Table of Young's modulus and bulk modulus for crystals that contain sulfur

Included here are 16 crystals that contain sulfur, each with its Young's modulus and bulk modulus. The calculations were carried out in the unnamed plane-wave code at the PBEsol level.

| crystal | structure | Young's modulus (GPa) | bulk modulus (GPa) |
|---|---|---|---|
| Ba2CrHgS4 | P4/mmm | 30 | 35.0 |
| Li4Cd2GeSnS8 | Pm | 41 | 40.1 |
| In2TeS | Pmn2_1 | 43 | 28.8 |
| In2Ag2SeS3 | C2 | 43 | 59.9 |
| AlAgSiS4 | I-4 | 51 | 42.7 |
| Li4CuAg3S4 | I-42m | 56 | 64.8 |
| AgGaS2 | P3m1 | 70 | 85.1 |
| Ge3TeSeS | P3m1 | 73 | 48.5 |
| MgZnSiS4 | Imma | 73 | 80.0 |
| Sn3PbSe2S2 | P4/mmm | 79 | 59.4 |
| Sn2SeS | P4/mmm | 81 | 57.9 |
| Cd3Se2S | Immm | 87 | 74.8 |
| Cu3AgGe4P4S4 | R3m | 89 | 83.4 |
| MgZn4S2O3 | Cm | 96 | 104.9 |
| Y2Ni3S2 | R-3m | 111 | 92.5 |
| AlGaS3 | R3c | 117 | 99.1 |

Across the set, bulk modulus ranges from 28.8 GPa for In2TeS to 104.9 GPa for MgZn4S2O3. Sorting the table by bulk modulus shows that the Young's modulus is mostly higher where the bulk modulus is higher, though not in every case. The trend does not hold for AgGaS2 and Sn2SeS. Although AgGaS2 has the higher bulk modulus of the two (85.1 GPa versus 57.9 GPa), its Young's modulus of 70 GPa is lower than that of Sn2SeS (81 GPa). Although their bulk modulus is almost identical, 59.9 GPa for In2Ag2SeS3 and 59.4 GPa for Sn3PbSe2S2, the two differ markedly in Young's modulus: 43 GPa against 79 GPa.